## Calculated density of states near the Fermi level and work function of films with (0001) faces

Calculations with PW91, carried out in VASP 6.6.1, give the density of states near the Fermi level and work function of the 6 films with (0001) faces listed below. The crystal structures had been relaxed beforehand with PBEsol.

\begin{tabular}{lrrrr}
\hline
crystal & crystal structure & film & DOS within 0.2 eV of the Fermi level (states/eV per atom) & work function (eV) \\
\hline
Co(0001) & – & 12 Å, Co at the surface & 0.89 & 5.051 \\
Co2Pd(0001) & – & 12 Å, Pd at the surface & 0.91 & 5.054 \\
Zr3Hf(0001) & P6\_3/mmc & 10.2 Å & 1.46 & 4.289 \\
Co2Ru(0001) & – & 12 Å, Ru at the surface & 1.19 & 5.265 \\
Co2Ir(0001) & – & 12 Å, Ir at the surface & 1.10 & 5.425 \\
NbSi2(0001) & P6\_222 & 4.4 Å & 0.56 & 4.379 \\
\hline
\end{tabular}

Of all the entries, Zr3Hf(0001) reaches the highest density of states near the Fermi level and NbSi2(0001) the lowest density of states near the Fermi level, at 1.46 states/eV per atom and 0.56 states/eV per atom respectively. No clear relation between density of states near the Fermi level and work function appears in this table.